Calculated band gaps of crystals of space group Fd-3m

The values in the table come from LAK calculations in VASP 6.6.1 and give the band gaps of 10 crystals of space group Fd-3m. For the structures, we rely on a prior relaxation with PBEsol. Unlike the other values, the mean atomic mass follows from the formula and requires no calculation.

| crystal | mean atomic mass (u) | band gap (eV) |
|---|---|---|
| La2Hf2O7 | 67.89 | 5.088 |
| SnS2 | 60.94 | 1.755 |
| Ti2Ge | 56.12 | 0.000 |
| NaSn2 | 86.80 | 0.000 |
| Ti2B | 35.51 | 0.000 |
| La2Ti2O7 | 44.14 | 3.535 |
| Ti2Si | 41.27 | 0.000 |
| La2Zr2O7 | 52.02 | 4.625 |
| Si3N4 | 20.04 | 4.418 |
| GeSnTe2 | 111.63 | 0.000 |

The series La2Ti2O7 3.535 eV, La2Zr2O7 4.625 eV, La2Hf2O7 5.088 eV replaces one element by the next one down its group, and the band gap increases at every step. The table shows no clear relation between the mean atomic mass and the band gap. Averaged over the 3 crystals that contain lanthanum, the band gap is 4.416 eV, compared with 0.882 eV for the rest.